Outward shift of the neighbours, maximum shift of a host atom and maximum gap near the Fermi level in a set of point defects in crystals that contain gallium

This entry holds the outward shift of the neighbours, maximum shift of a host atom and maximum gap near the Fermi level of 10 point defects in crystals that contain gallium, as calculated with PBE in GPAW.

| crystal | crystal structure | defect | mean outward shift of neighbours (Å) | max. shift of a host atom (Å) | max. gap near the Fermi level (eV) |
|---|---|---|---|---|---|
| GaInTe2 | – | In vacancy (site 2 of 2), sheet, cell of 35 atoms | 0.1 | 0.87 | 1.0 |
| Ga7Te10 | R32 | Te vacancy (site 5 of 5), cell of 33 atoms | -0.1 | 0.87 | 0.8 |
| GaAs | I-4m2 | As vacancy, +1% biaxial strain in the (001) plane, cell of 31 atoms | -0.1 | 0.52 | 0.6 |
| AlGa5As6 | C222 | As vacancy (next to 4 Ga), cell of 23 atoms | -0.1 | 0.51 | 0.4 |
| GaAlAs2 | R3m | As vacancy (next to 1 Al and 3 Ga), cell of 27 atoms | -0.2 | 0.38 | 0.9 |
| LiGaS2 | R3m | Li vacancy, cell of 27 atoms | -0.2 | 0.22 | 0.4 |
| AlGaAg2Te4 | I-4 | Al vacancy, cell of 31 atoms | -0.2 | 0.17 | 0.6 |
| ScGaS3 | – | Sc-on-Ga antisite, sheet, cell of 35 atoms | 0.1 | 0.17 | 1.2 |
| GaInS3 | R32 | In-on-Ga antisite, cell of 30 atoms | 0.1 | 0.13 | 0.4 |
| GaInTeSe | – | Te-on-Se antisite, sheet, cell of 36 atoms | 0.0 | 0.05 | 1.6 |

The 3 crystals that contain sulfur have a mean maximum shift of a host atom of 0.17 Å, the others one of 0.48 Å. Sorting by maximum shift of a host atom does not bring the outward shifts of the neighbours into any recognisable order.